For each of 7 crystals that contain lanthanum, the band gap and effective electron mass were calculated with LDA, using CP2K, and are entered in the table. The crystal structures used here come from relaxations done with HSE06.

```json
[
  {"crystal": "La2ScInO6", "structure": "C2/m", "band gap (eV)": 4.1, "electron mass (mₑ)": 0.89},
  {"crystal": "La2ScInO6", "structure": "R-3", "band gap (eV)": 4.4, "electron mass (mₑ)": 0.86},
  {"crystal": "La2ScGaO6", "structure": "C2/m", "band gap (eV)": 3.9, "electron mass (mₑ)": 0.78},
  {"crystal": "La2GaAg3O6", "structure": "C2/m", "band gap (eV)": 1.9, "electron mass (mₑ)": 0.56},
  {"crystal": "La2ScInO6", "structure": "P2_1/c", "band gap (eV)": 3.5, "electron mass (mₑ)": 0.56},
  {"crystal": "LaGa2Ag3O6", "structure": "C2/m", "band gap (eV)": 0.9, "electron mass (mₑ)": 0.38},
  {"crystal": "LaBiO4", "structure": "C2/c", "band gap (eV)": 1.1, "electron mass (mₑ)": 0.36}
]
```

Range of band gap: from 0.9 eV for LaGa2Ag3O6 up to 4.4 eV for La2ScInO6 (R-3). There is a general tendency here for a larger band gap to go with a larger effective electron mass.

Compare La2ScInO6 (R-3) with La2ScInO6 (C2/m): La2ScInO6 (R-3) has the larger band gap (4.4 eV against 4.1 eV) but the smaller effective electron mass (0.86 mₑ against 0.89 mₑ). The 4 crystals that contain scandium have a mean band gap of 4.0 eV, the others one of 1.3 eV.